# Films that contain arsenic: computed minimum direct gap, surface energy, electron affinity and ionisation energy

The table below lists the minimum direct gap, surface energy, electron affinity and ionisation energy of 13 films that contain arsenic, all calculated with PBE in GPAW 26.7.0.

<table>
<tr><th>crystal</th><th>crystal structure</th><th>film</th><th>minimum direct gap (eV)</th><th>surface energy (J/m²)</th><th>electron affinity (eV)</th><th>ionisation energy (eV)</th></tr>
<tr><td>CdGeAs2(110)</td><td>I-42d</td><td>6.4 Å</td><td>0.56</td><td>0.48</td><td>4.6</td><td>5.08</td></tr>
<tr><td>GaIn4As5(010)</td><td>Imm2</td><td>10.8 Å</td><td>0.57</td><td>0.47</td><td>4.3</td><td>4.87</td></tr>
<tr><td>AlGa2SbAs2(010)</td><td>Cm</td><td>6.3 Å</td><td>0.67</td><td>0.58</td><td>4.7</td><td>4.97</td></tr>
<tr><td>AgBiAsI(11-20)</td><td>P3m1</td><td>8.5 Å</td><td>0.74</td><td>0.24</td><td>4.5</td><td>5.17</td></tr>
<tr><td>In2AsN(100)</td><td>Pmn2_1</td><td>7.8 Å</td><td>0.75</td><td>0.30</td><td>4.4</td><td>5.12</td></tr>
<tr><td>Al2Ga3AsP4(100)</td><td>Imm2</td><td>5.9 Å</td><td>0.76</td><td>0.85</td><td>4.9</td><td>5.39</td></tr>
<tr><td>Na2LiGaAs2(110)</td><td>Cmce</td><td>13.9 Å</td><td>0.78</td><td>0.50</td><td>3.4</td><td>4.13</td></tr>
<tr><td>AlGaIn2As4(010)</td><td>Cm</td><td>10.5 Å</td><td>0.88</td><td>0.52</td><td>4.1</td><td>5.00</td></tr>
<tr><td>GaInSbAs(11-20)</td><td>P3m1</td><td>6.5 Å</td><td>0.89</td><td>0.30</td><td>4.4</td><td>4.92</td></tr>
<tr><td>Li3As(110)</td><td>Fm-3m</td><td>10.8 Å</td><td>0.99</td><td>0.66</td><td>3.0</td><td>3.99</td></tr>
<tr><td>ZnGeAs2(110)</td><td>I-42d</td><td>4.1 Å</td><td>1.08</td><td>0.46</td><td>4.4</td><td>5.37</td></tr>
<tr><td>LiGaAsI(11-20)</td><td>R3m</td><td>8.3 Å</td><td>1.37</td><td>0.32</td><td>3.7</td><td>5.09</td></tr>
<tr><td>SbAsTe2S(010)</td><td>C2/m</td><td>4.0 Å</td><td>1.40</td><td>0.17</td><td>3.5</td><td>4.93</td></tr>
</table>

Here, minimum direct gap and surface energy vary without any clear connection between them.